# The surface energy and mean nearest-neighbour distance of films with (100) faces that contain aluminium

The table lists the surface energy and mean nearest-neighbour distance of 20 films with (100) faces that contain aluminium. All values were calculated with PET-OMAD-S in UPET.

```
crystal           crystal structure    film  surface energy (J/m²)  mean nearest-neighbour distance (Å)
AlSnBrN2(100)                 I-4m2   3.7 Å                   0.36                                 1.94
AlGa2Sb3(100)                  Imm2   8.7 Å                   0.55                                 2.64
Al2Ga3Sb4As(100)               Imm2   6.4 Å                   0.58                                 2.59
AlGa2As3(100)                  Imm2   4.0 Å                   0.60                                 2.41
Al2In3As5(100)                 Imm2   6.3 Å                   0.63                                 2.52
Al3Sb2P(100)                  I-4m2   6.4 Å                   0.70                                 2.51
Al2In3P5(100)                 I-4m2   8.1 Å                   0.79                                 2.43
Al6In(100)                     C2/m   9.4 Å                   0.86                                 2.78
Al2InP3(100)                   Imm2   8.0 Å                   0.89                                 2.37
Al2Ga2InP5(100)               I-4m2   5.9 Å                   0.93                                 2.37
Al2GaP2N(100)                  Imm2   7.2 Å                   0.97                                 2.12
LaAlO3(100)                  I4/mcm  10.8 Å                   1.00                                 1.98
ZnAl4Cu(100)                   I422  12.2 Å                   1.15                                 2.52
Al2Cu(100)                   I4/mcm   6.1 Å                   1.43                                 2.48
NbAlO4(100)                    C2/m  17.4 Å                   1.49                                 1.86
AlCu3(100)                     Pmmn   8.3 Å                   1.50                                 2.54
TiAl3(100)                   I4/mmm   5.7 Å                   1.88                                 2.67
NbAl3(100)                   I4/mmm   5.7 Å                   2.07                                 2.68
Al2Ru(100)                   I4/mmm  12.5 Å                   2.52                                 2.55
Sc4AlN5(100)                   C2/m  18.2 Å                   3.42                                 2.11
```

Of all crystals in the table, Al6In(100) has the largest mean nearest-neighbour distance, at 2.78 Å. The smallest mean nearest-neighbour distance belongs to NbAlO4(100), at 1.86 Å. In this table, knowing the mean nearest-neighbour distance of a crystal tells us little about its surface energy. The mean nearest-neighbour distance of AlGa2Sb3(100) is 2.64 Å, and that of TiAl3(100) is 2.67 Å. These are close. The surface energy is not: 0.55 J/m² for AlGa2Sb3(100), 1.88 J/m² for TiAl3(100).